Here we collect the density of states near the Fermi level and work function of 11 films with (001) faces that contain titanium. Every value was calculated with r2SCAN, using GPAW 26.7.0. All calculations start from crystal structures relaxed with PBE.

```
crystal        crystal structure                     film  DOS within 0.2 eV of the Fermi level (states/eV per atom)  work function (eV)
TiC(001)                       –   9 Å, Ti at the surface                                                      0.153                 4.5
Ti2Sb(001)                     –  12 Å, Sb at the surface                                                      0.897                 4.3
TiVSi4(001)                 P2/c                    8.1 Å                                                      0.583                 4.2
TiSi(001)                   Pnma                   12.5 Å                                                      0.731                 4.1
Ti(001)                        –  12 Å, Ti at the surface                                                      2.011                 4.0
TiGe2(001)                  Fddd                    6.6 Å                                                      0.951                 4.0
TiSiGe(001)                 C2/c                   10.9 Å                                                      0.624                 4.0
Ti2Nb3C5(001)                  –  11 Å, Ti at the surface                                                      0.386                 4.0
HfTiC2(001)                    –   9 Å, Hf at the surface                                                      0.169                 3.9
Ti2Fe(001)                     –  12 Å, Fe at the surface                                                      1.431                 3.9
TiN(001)               rock salt                   10.6 Å                                                      0.418                 2.8
```

Sorting by density of states near the Fermi level leaves the work function scattered without a clear pattern. The density of states near the Fermi level ranges from 0.153 states/eV per atom for TiC(001) up to 2.011 states/eV per atom for Ti(001).